Below are 9 films with (001) faces with their surface energy and mean nearest-neighbour distance, each calculated with MEAM using LAMMPS.

```
crystal,crystal structure,film,surface energy (J/m²),mean nearest-neighbour distance (Å)
Fe2Co(001),Fmmm,18.1 Å,2.41,2.444
Fe(001),bcc,9.9 Å,2.51,2.474
Ni(001),fcc,10.6 Å,1.94,2.476
Cr(001),bcc,10.0 Å,2.36,2.481
NiCu4(001),C2/m,10.9 Å,1.41,2.496
Ni2Pt(001),P2/m,12.5 Å,1.59,2.510
Co2Pd(001),Immm,7.9 Å,2.11,2.534
Cu2Pt(001),I4/mmm,19.6 Å,1.18,2.577
ZrAg(001),P4/nmm,13.1 Å,2.54,2.925
```

Knowing the mean nearest-neighbour distance of a crystal here tells you little about its surface energy.